**Films with (110) faces that contain indium: work function, surface energy, mean nearest-neighbour distance and density of states near the Fermi level**

The table below covers 11 films with (110) faces that contain indium and gives the work function, surface energy, mean nearest-neighbour distance and density of states near the Fermi level of each. PBE calculations in Quantum ESPRESSO 7.5 supply every value.

| crystal | crystal structure | film | work function (eV) | surface energy (J/m²) | mean nearest-neighbour distance (Å) | DOS within 0.2 eV of the Fermi level (states/eV per atom) |
|---|---|---|---|---|---|---|
| ZrMnInAu(110) | P4mm | 4.9 Å | 4.17 | 0.912 | 2.735 | 0.79 |
| LiInCdNi(110) | F-43m | 6.8 Å | 4.00 | 0.827 | 2.718 | 0.50 |
| In4Au(110) | Ccce | 5.7 Å | 4.03 | 0.407 | 2.837 | 0.57 |
| LiInO(110) | P4/mmm | 4.3 Å | 3.74 | 0.440 | 2.127 | 0.21 |
| GaInSe2(110) | P4/mmm | 11.5 Å | 4.56 | 0.158 | 2.805 | 0.40 |
| ZrInCN(110) | P4/mmm | 9.3 Å | 3.53 | 0.771 | 2.212 | 0.21 |
| In2AgSn(110) | P4/mmm | 7.0 Å | 4.01 | 0.382 | 3.070 | 0.46 |
| In(110) | bcc | 16.2 Å | 3.89 | 0.327 | 3.275 | 0.56 |
| InSn(110) | P4/mmm | 7.0 Å | 3.98 | 0.378 | 3.154 | 0.47 |
| Ba2InBi(110) | Amm2 | 5.4 Å | 2.89 | 0.372 | 3.382 | 0.75 |
| MnInNi2(110) | Heusler | 6.4 Å | 4.51 | 1.334 | 2.540 | 0.74 |

Ba2InBi(110) shows the smallest work function (2.89 eV), while GaInSe2(110) shows the largest (4.56 eV). Across these crystals, the density of states near the Fermi level and the work function do not relate in any obvious pattern.